## Computed minimum direct gaps of crystals that contain phosphorus

Here are 6 crystals that contain phosphorus with their minimum direct gaps. None of these numbers were measured. They come from WC+SOC calculations run in GPAW 26.7.0. The atom positions and cell shapes come from an earlier relaxation with PBE. No calculation went into the mean atomic mass. The formula determines it.

| crystal | structure | mean atomic mass (u) | minimum direct gap (eV) |
|---|---|---|---|
| LaZnPO | P4/nmm | 62.82 | 0.52 |
| Ga2AsP | P3m1 | 61.34 | 0.56 |
| Ga2AsP | R3m | 61.34 | 0.58 |
| Ga2InP3 | P6_3mc | 57.86 | 0.69 |
| GaP | zinc blende | 50.35 | 1.51 |
| Al2AsP | P3m1 | 39.96 | 1.70 |

The minimum direct gap ranges from 0.52 eV for LaZnPO up to 1.70 eV for Al2AsP. There is a clear trend. A higher mean atomic mass tends to come with a smaller minimum direct gap. A few crystals may break it.